Results for films that contain tin: mean nearest-neighbour distance and surface energy

Using SevenNet 0.13.0 at the SevenNet-0 level, we calculated the mean nearest-neighbour distance and surface energy of 7 films that contain tin. The results are tabulated below.

```
crystal             crystal structure    film  mean nearest-neighbour distance (Å)  surface energy (J/m²)
Sn5Se3S2(11-20)                  R-3m   4.2 Å                                2.721                   0.10
Sn2Pb3Se3S2(11-20)               R-3m   8.6 Å                                2.760                   0.16
Sn2SeS(100)                    Pmn2_1   8.2 Å                                2.633                   0.20
Sn3Te2Se(10-10)                 P-3m1   3.8 Å                                2.918                   0.28
CuSn(10-10)                 NiAs type   3.6 Å                                2.580                   0.48
HfSn3O8(010)                     Cmmm  10.3 Å                                2.041                   1.10
SnO2(001)                        Pbcn  10.5 Å                                2.048                   1.32
```

Sn3Te2Se(10-10) tops the table for mean nearest-neighbour distance with 2.918 Å, while HfSn3O8(010) comes last with 2.041 Å. Sorting the table by mean nearest-neighbour distance shows the surface energy generally decreasing, with some exceptions. Sn3Te2Se(10-10) and Sn5Se3S2(11-20) go against this tendency. Sn3Te2Se(10-10) has the larger mean nearest-neighbour distance (2.918 Å against 2.721 Å), yet its surface energy is higher (0.28 J/m² against 0.10 J/m²).